Below are 11 films that contain germanium. For each one the table gives the surface energy, mean nearest-neighbour distance, density of states near the Fermi level and work function, as calculated with PBEsol in GPAW.

```
crystal,crystal structure,film,surface energy (J/m²),mean nearest-neighbour distance (Å),DOS within 0.2 eV of the Fermi level (states/eV per atom),work function (eV)
W3Si4Ge2(100),Fmm2,9.2 Å,2.3,2.53,0.6,4.5
BeGeAsP(11-20),R3m,5.6 Å,0.9,2.22,0.3,5.4
CaZn2Ge2(100),P4/nmm,4.2 Å,0.8,2.63,0.4,4.0
Ta2GeTe(010),Imm2,3.6 Å,1.7,2.60,1.0,4.5
Ti2SiGe(100),C2/m,6.5 Å,1.2,2.61,0.7,3.7
SnGeSiC(11-20),P3m1,5.6 Å,1.1,2.05,0.3,5.0
Ge7C(11-20),P3m1,5.7 Å,0.6,2.27,0.2,4.6
BaGe5(110),Imma,8.4 Å,0.7,2.68,0.3,4.0
ScAgGe(10-10),P-62m,13.8 Å,1.5,2.66,0.4,3.9
GeC(001),rock salt,10.8 Å,0.9,2.14,0.3,4.6
Ta3SiGe5(001),C2,13.4 Å,2.0,2.62,0.6,4.4
```

The largest work function in the table belongs to BeGeAsP(11-20) (5.4 eV). The smallest work function belongs to Ti2SiGe(100) (3.7 eV). On the whole, mean nearest-neighbour distance and work function pull in opposite directions here: where the mean nearest-neighbour distance is larger, the work function is usually smaller. Exceptions exist. Take BaGe5(110): its mean nearest-neighbour distance, 2.68 Å, is larger than that of Ti2SiGe(100), 2.61 Å. Yet its work function, 4.0 eV, is larger than that of Ti2SiGe(100), 3.7 eV.